## Calculated ionisation energy, band gap and electron affinity of films that contain arsenic

The table below lists the ionisation energy, band gap and electron affinity of 10 films that contain arsenic, calculated with LDA in GPAW. All calculations start from geometries relaxed with PBE.

| crystal | crystal structure | film | ionisation energy (eV) | band gap (eV) | electron affinity (eV) |
|---|---|---|---|---|---|
| Ga3BiAs2(100) | I-4m2 | 8.5 Å | 4.5 | 0.19 | 4.35 |
| AlGa2As3(010) | Imm2 | 6.1 Å | 5.5 | 0.32 | 5.14 |
| InAs(110) | zinc blende | 8.8 Å | 5.1 | 0.67 | 4.44 |
| AlGaAsN(11-20) | P3m1 | 5.3 Å | 5.2 | 0.75 | 4.43 |
| GaIn2As3(100) | Imm2 | 8.5 Å | 5.1 | 0.76 | 4.37 |
| In2AsP(11-20) | R3m | 8.6 Å | 5.2 | 0.96 | 4.23 |
| CuAgAs2S2(100) | Pmn2_1 | 5.8 Å | 5.2 | 1.00 | 4.19 |
| AlGaSbAs(11-20) | P3m1 | 8.5 Å | 5.3 | 1.05 | 4.24 |
| GaInAsN(11-20) | P3m1 | 3.8 Å | 5.6 | 1.61 | 3.97 |
| GaInAsP(11-20) | P3m1 | 4.1 Å | 5.8 | 1.79 | 3.96 |

A larger electron affinity generally goes together with a smaller band gap in this table. InAs(110) and Ga3BiAs2(100) run against this tendency. InAs(110) has the larger electron affinity of the two (4.44 eV against 4.35 eV), yet its band gap is larger (0.67 eV against 0.19 eV). GaInAsP(11-20) shows the largest band gap, 1.79 eV, whereas Ga3BiAs2(100) shows the smallest, 0.19 eV.